# Shear modulus and bulk modulus for a set of crystals of two elements

The table lists the shear modulus and bulk modulus of 12 crystals of two elements, as calculated with PBE in GPAW 26.7.0. The mean atomic mass listed in the table is obtained from the formula alone.

```
crystal               mean atomic mass (u)  shear modulus (GPa)  bulk modulus (GPa)
LiBr (rock salt)                        43                 16.1                  26
SiGe (I-4m2)                            50                 54.6                  75
Ti2Co (antifluorite)                    52                 14.5                 131
SiGe2 (Cmcm)                            58                 50.8                  70
WSi2 (P6_222)                           80                147.6                 221
YBr3 (ReO3 type)                        82                 14.1                  29
AgBr (rock salt)                        94                  8.7                  40
WN (wurtzite)                           99                 72.5                 301
Nb3W (Fm-3m)                           116                 48.5                 200
SiPb (zinc blende)                     118                 25.6                  42
NiPt2 (fluorite)                       150                 17.0                 180
Ta3Nb (Fm-3m)                          159                 59.9                 191
```

Among the crystals listed, WN has the highest bulk modulus, at 301 GPa, and LiBr the lowest, at 26 GPa. A higher bulk modulus is in general accompanied by a higher shear modulus. An exception is formed by Ti2Co and SiPb: Ti2Co has the higher bulk modulus (131 GPa against 42 GPa), yet its shear modulus is lower (14.5 GPa against 25.6 GPa).